### Results for crystals of space group R3m: c-axis lattice thermal conductivity at 300 K and entropy at 298 K

For 9 crystals of space group R3m, the c-axis lattice thermal conductivity at 300 K and entropy at 298 K were calculated in UPET 0.3.1 at the PET-OMAD-S level and are listed in the table.

| crystal | c-axis lattice thermal conductivity at 300 K (W/(m K)) | entropy at 298 K (J/(K·mol of atoms)) |
|---|---|---|
| Cd2TeS | 4.06 | 42.44 |
| GeTe | 5.70 | 44.00 |
| BaTiO3 | 6.49 | 21.65 |
| Zn2TeS | 9.00 | 35.73 |
| Si3Sn | 29.59 | 26.27 |
| GaAlP2 | 38.80 | 24.80 |
| Si3Ge | 54.31 | 22.77 |
| GaInN2 | 56.79 | 20.03 |
| AlN | 172.52 | 10.34 |

At the two ends of the c-axis lattice thermal conductivity at 300 K range are AlN, with 172.52 W/(m K), and Cd2TeS, with 4.06 W/(m K). The entropy at 298 K and the c-axis lattice thermal conductivity at 300 K tend to move in opposite directions: where the entropy at 298 K is higher, the c-axis lattice thermal conductivity at 300 K is usually lower.

Compare Si3Sn and BaTiO3: the entropy at 298 K of Si3Sn is higher (26.27 J/(K·mol of atoms) against 21.65 J/(K·mol of atoms)), while its c-axis lattice thermal conductivity at 300 K of 29.59 W/(m K) is higher than the 6.49 W/(m K) of BaTiO3. Crystals that contain tellurium (3 of them) average 6.25 W/(m K) in c-axis lattice thermal conductivity at 300 K, compared with 59.75 W/(m K) for the remaining entries.